Below are 18 crystals of space group Cmmm with their density, mean nearest-neighbour distance and formation energy. Each value was calculated in VASP 6.6.1 with PBEsol.

```
crystal        density (g/cm³)  mean nearest-neighbour distance (Å)  formation energy (eV/atom)
HfTa3O8                   11.5                               2.1434                       −2.72
LuWO4                      9.4                               1.9929                       −2.67
TaWO4                     10.5                               1.9921                       −2.29
NbW3O8                     9.5                               1.9903                       −2.16
VMnO4                      5.0                               1.8838                       −2.14
MgZn3O4                    6.1                               2.1197                       −1.74
Hf4C3N                    13.2                               2.2858                       −1.32
TaFeTe2O2                  8.3                               2.2382                       −1.04
Ga4TeSeO4                  6.5                               2.2241                       −0.97
As2O5                      5.0                               1.7974                       −0.91
Al8CoNiRh2Ru4              7.7                               2.5298                       −0.77
ZrTiSi2                    5.1                               2.6335                       −0.60
Mn2AlB2                    6.0                               1.9919                       −0.54
Li3SbTe4                   5.5                               2.9236                       −0.51
TaNbW4                    17.2                               2.7253                       −0.07
Fe5Co4Ni                   8.7                               2.4152                        0.00
TiNb                       6.9                               2.7982                        0.03
Ge3PbSe8                   5.9                               2.5632                        0.09
```

- Li3SbTe4 has the largest mean nearest-neighbour distance in the table, 2.9236 Å. As2O5 has the smallest mean nearest-neighbour distance, 1.7974 Å.
- The table shows a trend. Where the formation energy is higher, the mean nearest-neighbour distance is mostly larger.
- Compare As2O5 and HfTa3O8. As2O5 has the higher formation energy, −0.91 eV/atom against −2.72 eV/atom. But its mean nearest-neighbour distance is smaller, 1.7974 Å against 2.1434 Å.

The calculations cannot tell whether each crystal can be made. Some of them are known only from calculations.